In this example, 17 crystals of space group P-6m2 are compared. Their effective electron mass, elastic constant C11, effective hole mass and Young's modulus were calculated with PBE, using VASP 6.6.1.

| crystal | electron mass (mₑ) | C11 (GPa) | hole mass (mₑ) | Young's modulus (GPa) |
|---|---|---|---|---|
| Y2MgTe4 | 1.05 | 36.35 | 0.72 | 14 |
| Sr2TlAsI2 | 0.86 | 37.58 | 0.79 | 30 |
| MgSc2SiO6 | 0.62 | 217.76 | 1.81 | 130 |
| In3BrCl2 | 0.24 | 19.07 | 0.31 | 12 |
| Tl3I2Br | 0.27 | 17.45 | 0.39 | 14 |
| Tl3BrCl2 | 0.30 | 20.83 | 0.46 | 15 |
| MgZnO2 | 0.24 | 184.54 | 1.03 | 135 |
| Y2Te2O | 0.48 | 96.71 | 0.57 | 56 |
| Ca3ZnO4 | 0.40 | 110.04 | 2.08 | 81 |
| Y2MgS4 | 0.77 | 59.82 | 1.93 | 23 |
| ScAlBi2O6 | 0.30 | 178.26 | 1.45 | 123 |
| Y2Te2Se | 0.95 | 68.31 | 0.22 | 37 |
| Lu2GaInO6 | 0.33 | 245.51 | 1.19 | 174 |
| In3I2Br | 0.21 | 17.04 | 0.25 | 12 |
| CaZnO2 | 0.19 | 130.46 | 1.17 | 93 |
| Rb3BrCl2 | 0.42 | 19.43 | 2.71 | 16 |
| Tl3Br2Cl | 0.29 | 19.93 | 0.43 | 15 |

A higher elastic constant C11 mostly goes with a higher Young's modulus in this table, but not in every case. Not all crystals follow the trend, as Y2MgTe4 and Rb3BrCl2 show. The elastic constant C11 is higher for Y2MgTe4 (36.35 GPa versus 19.43 GPa), but the Young's modulus of Y2MgTe4, 14 GPa, is lower than that of Rb3BrCl2, 16 GPa.

Whether all of these crystals can be made is not shown by calculations of this kind, and some of them exist only on paper.